For 12 crystals of space group P2/c, band gap on the k-point mesh, volume per atom and formation energy were computed with PBE+U, using VASP, and are collected below. Gaps under 0.1 eV are given as zero.

| crystal | gap on the k-point mesh (eV) | volume per atom (Å³) | formation energy (eV/atom) |
|---|---|---|---|
| Li2Mn3GaO8 | 0.65 | 10.4 | -2.12 |
| Rb2VMnF8 | 0.79 | 16.3 | -3.09 |
| Cs2VFeF8 | 1.90 | 17.5 | -3.04 |
| FeWO4 | 2.62 | 11.8 | -2.04 |
| MnMoO4 | 2.15 | 11.9 | -2.12 |
| NaV2CrO7 | 2.13 | 12.9 | -2.33 |
| CsV2CoO7 | 1.88 | 13.6 | -2.11 |
| Na2MnCoO4 | 1.09 | 10.7 | -1.78 |
| NaV2NiO7 | 0.16 | 12.0 | -1.99 |
| MnReO4 | 0.00 | 11.9 | -2.05 |
| RbV2MnO7 | 0.86 | 13.5 | -2.28 |
| CsV2CrO7 | 2.19 | 14.1 | -2.37 |

Of all entries, Cs2VFeF8 comes out with the largest volume per atom (17.5 Å³) and Li2Mn3GaO8 with the smallest volume per atom (10.4 Å³). There is a general tendency for a larger volume per atom to come with a lower formation energy. Compared with Li2Mn3GaO8, NaV2NiO7 has a larger volume per atom, 12.0 Å³ against 10.4 Å³, and nevertheless a higher formation energy, -1.99 eV/atom against -2.12 eV/atom.